Table of calculated change in volume per atom and distance to the site's neighbours: gallium-doped crystals

Listed below are 17 gallium-doped crystals together with their change in volume per atom and distance to the site's neighbours. Each value comes from a calculation with MACE-MPA-0 in MACE.

| crystal | crystal structure | defect | change in volume (%) | mean distance to neighbours (Å) |
|---|---|---|---|---|
| CaHg | Cmmm | Ga-doped, +1% biaxial strain in the (110) plane, cell of 32 atoms | −0.337 | 3.243 |
| Li | hcp | Ga-doped, cell of 72 atoms | −1.516 | 2.902 |
| Zn | hcp | Ga-doped, cell of 36 atoms | 0.816 | 2.834 |
| In2Ni3S2 | R-3m | Ga-doped, cell of 28 atoms | −1.101 | 2.641 |
| CoSi | CsCl type | Ga-doped, cell of 32 atoms | 0.838 | 2.455 |
| Si5Ge3 | Cm | Ga-doped, cell of 32 atoms | 0.567 | 2.425 |
| Al3AsP2 | C222 | Ga-doped, cell of 24 atoms | 0.143 | 2.412 |
| Si2Ge3C | P3m1 | Ga-doped, cell of 24 atoms | 0.112 | 2.386 |
| MgZnCdS3 | P3m1 | Ga-doped, cell of 36 atoms | −1.909 | 2.324 |
| Si2GeSnC2 | Imm2 | Ga-doped, cell of 30 atoms | −0.263 | 2.005 |
| SiC | P3m1 | Ga-doped, cell of 40 atoms | 0.849 | 2.005 |
| TiSiO4 | Cmmm | Ga-doped, cell of 24 atoms | 0.681 | 1.985 |
| VB2 | P6/mmm | Ga-doped, cell of 24 atoms | 4.727 | 1.919 |
| MgZnO2 | P3m1 | Ga-doped, +3% biaxial strain in the (0001) plane, cell of 36 atoms | 0.768 | 1.911 |
| Ge2SiN4 | P2_1/m | Ga-doped, cell of 28 atoms | 2.107 | 1.899 |
| Zr2HfSiO8 | I-4 | Ga-doped, cell of 48 atoms | 2.165 | 1.870 |
| SiO2 | P3_221 | Ga-doped, cell of 27 atoms | 5.379 | 1.827 |

The distance to the site's neighbours and the change in volume per atom mostly move in opposite directions. A crystal with a larger distance to the site's neighbours usually has a smaller change in volume per atom. Comparing Ga-doped Zn with Ga-doped MgZnCdS3 shows an exception. The distance to the site's neighbours of Ga-doped Zn is larger (2.834 Å against 2.324 Å), while its change in volume per atom is larger (0.816 % against −1.909 %).